The table below lists the minimum direct gap, mean nearest-neighbour distance and electron affinity of 9 films with (11-20) faces. All values were calculated with PBEsol in the unnamed plane-wave code.

```
crystal               crystal structure                     film  minimum direct gap (eV)  mean nearest-neighbour distance (Å)  electron affinity (eV)
AlInSbAs(11-20)                    P3m1                   17.3 Å                    0.560                               2.5455                    4.27
In20Sb2As3P15(11-20)                  –  10 Å, Sb at the surface                    0.972                               2.5441                    4.13
In4AsP3(11-20)                        –  10 Å, As at the surface                    0.981                               2.5403                    4.16
In20As3P15N2(11-20)                   –   10 Å, N at the surface                    0.761                               2.4649                    4.32
Ga4InP5(11-20)                      R3m                    3.9 Å                    1.954                               2.3080                    3.79
Zn3HgS4(11-20)                     P3m1                    7.7 Å                    1.906                               2.2921                    4.14
Si2Ge3C(11-20)                     P3m1                    3.7 Å                    0.782                               2.0988                    4.32
Ga2In2AsN3(11-20)                   R3m                    3.5 Å                    1.745                               1.9682                    3.87
Mg2ZnCdO4(11-20)                   P3m1                    6.7 Å                    1.631                               1.9390                    4.07
```

Among these crystals, the minimum direct gap is largest for Ga4InP5(11-20) and smallest for AlInSbAs(11-20), with values of 1.954 eV and 0.560 eV respectively. There is a general tendency for the minimum direct gap to be smaller where the electron affinity is larger. Not every crystal fits this picture. For Zn3HgS4(11-20) the electron affinity is 4.14 eV, which is larger than the 4.07 eV of Mg2ZnCdO4(11-20), but for Mg2ZnCdO4(11-20) the minimum direct gap is 1.631 eV, and that of Zn3HgS4(11-20), 1.906 eV, is larger. It is useful to divide the table into two groups. For the 5 crystals that contain arsenic, the mean minimum direct gap is 1.004 eV. For the other crystals it is 1.568 eV.